## Results for sheets that contain selenium: electron affinity, band gap and ionisation energy

The table below lists the electron affinity, band gap and ionisation energy of 8 sheets that contain selenium, all calculated with HSE06@PBE in GPAW. Geometry: relaxed with rev-vdW-DF2 prior to the calculations recorded here.

| crystal | form | electron affinity (eV) | band gap (eV) | ionisation energy (eV) |
|---|---|---|---|---|
| PdSeO3 | 2 layers | 3.8 | 2.533 | 6.298 |
| WSe2 | single layer | 3.1 | 2.205 | 5.301 |
| MoSe2 | turned 180°, Se over Se | 3.5 | 1.935 | 5.460 |
| ZrSeS | 3 layers | 4.8 | 1.491 | 6.299 |
| PtSnSe2S2 | single layer | 4.5 | 1.445 | 5.958 |
| ZrSe2 | 3 layers | 4.8 | 1.162 | 5.973 |
| Ge2TeSe | single layer | 3.5 | 0.899 | 4.361 |
| SnAsSe3 | 2 layers | 4.6 | 0.795 | 5.414 |

In most cases, a crystal with a larger electron affinity also showed a higher ionisation energy. One case ran the other way: SnAsSe3, with the larger electron affinity (4.6 eV against 3.8 eV for PdSeO3), had an ionisation energy of 5.414 eV, lower than the 6.298 eV of PdSeO3.